## Crystals of space group Cm: density and mean nearest-neighbour distance

Below are 9 crystals of space group Cm with their density and mean nearest-neighbour distance. All values come from PBE calculations run in VASP 6.6.1.

\begin{tabular}{lrr}
\hline
crystal & density (g/cm³) & mean nearest-neighbour distance (Å) \\
\hline
Zn4Ge3SnO12 & 4.40 & 1.839 \\
Sc2AlBN4 & 3.34 & 1.766 \\
TaW2Si5Ge & 9.82 & 2.644 \\
Si7SnC8 & 3.83 & 1.903 \\
AlGaSbP & 4.12 & 2.474 \\
Al5In3P4N4 & 4.05 & 2.109 \\
AlIn4BiP4 & 4.95 & 2.546 \\
Ga3In3Sb5P & 5.26 & 2.642 \\
AlGa2B3P6 & 3.30 & 2.084 \\
\hline
\end{tabular}

Sorting by density roughly sorts by mean nearest-neighbour distance too: a higher density mostly goes with a larger mean nearest-neighbour distance. Zn4Ge3SnO12 goes against this tendency. Its density is higher than that of Al5In3P4N4 (4.40 g/cm³ against 4.05 g/cm³), yet its mean nearest-neighbour distance is smaller (1.839 Å against 2.109 Å). Across the table the density ranges from 3.30 g/cm³ for AlGa2B3P6 to 9.82 g/cm³ for TaW2Si5Ge. Among the 5 crystals that contain aluminium, the density averages 3.95 g/cm³. The other crystals average 5.83 g/cm³.